Below are 16 films with (001) faces that contain molybdenum. Their work function, density of states near the Fermi level and surface energy were calculated with PBEsol. The program was Quantum ESPRESSO.

```
crystal	crystal structure	film	work function (eV)	DOS within 0.2 eV of the Fermi level (states/eV per atom)	surface energy (J/m²)
W2Mo(001)	I4/mmm	18.9 Å	4.2	0.792	4.4
Co2MoB4(001)	Immm	18.5 Å	5.1	0.343	2.7
HfMoSi(001)	Pnma	4.1 Å	4.4	0.898	2.7
Ta2MoSi6(001)	C222	19.6 Å	4.0	0.497	2.5
W2MoSi6(001)	Fmmm	20.4 Å	4.4	0.305	2.6
TiMo2(001)	Fmmm	13.1 Å	4.9	1.036	2.9
TaW2Mo(001)	C2/c	4.5 Å	4.7	1.210	3.2
Ni2Mo(001)	Immm	11.4 Å	5.2	1.038	2.9
W2Mo5(001)	C2/m	10.3 Å	4.0	0.868	3.7
MoGe(001)	P2_13	7.4 Å	4.3	0.691	2.0
MoAs(001)	Pnma	6.4 Å	4.7	0.994	2.1
WMo(001)	P2_1/m	5.1 Å	4.4	1.083	3.7
MoSi2(001)	I4/mmm	11.7 Å	4.5	0.344	2.6
Ni4Mo(001)	I4/m	7.0 Å	4.8	1.004	3.0
Mo(001)	bcc	11.0 Å	4.0	0.954	3.6
MoGe2(001)	I4/mmm	4.1 Å	4.5	1.325	1.7
```

For these crystals, knowing the surface energy does not help to guess the density of states near the Fermi level. The mean surface energy is 3.5 J/m² for the 5 crystals that contain tungsten. It is 2.6 J/m² for the others.